### Crystals with the rock-salt structure and their volume per atom and Debye temperature

For 12 crystals with the rock-salt structure I have computed the volume per atom and Debye temperature with PBE, using GPAW. The results are collected in the table below.

```
crystal  volume per atom (Å³)  elastic Debye temperature (K)
AgCl                    22.01                          136.2
PbSe                    29.96                          195.6
SnSb                    29.50                          210.0
CdSe                    23.49                          234.3
SnSe                    27.64                          244.2
LiBr                    20.95                          259.1
HfAs                    19.98                          293.2
GeSe                    22.58                          331.2
HfP                     18.03                          366.0
CrN                      8.91                          660.4
MgO                      9.62                          900.8
TiN                      9.61                          915.6
```

Looking down the table, I see that the crystals with a higher Debye temperature mostly show a smaller volume per atom. A counterexample: SnSe (Debye temperature 244.2 K, volume per atom 27.64 Å³) and AgCl (Debye temperature 136.2 K, volume per atom 22.01 Å³). The Debye temperature of SnSe is higher, yet its volume per atom is larger. The 4 crystals that contain selenium have a mean volume per atom of 25.92 Å³, the others one of 17.33 Å³. Along GeSe 22.58 Å³, SnSe 27.64 Å³, PbSe 29.96 Å³, with one element replaced by the next one down its group each time, the volume per atom increases without interruption. The volume per atom ranges from 8.91 Å³ for CrN to 29.96 Å³ for PbSe.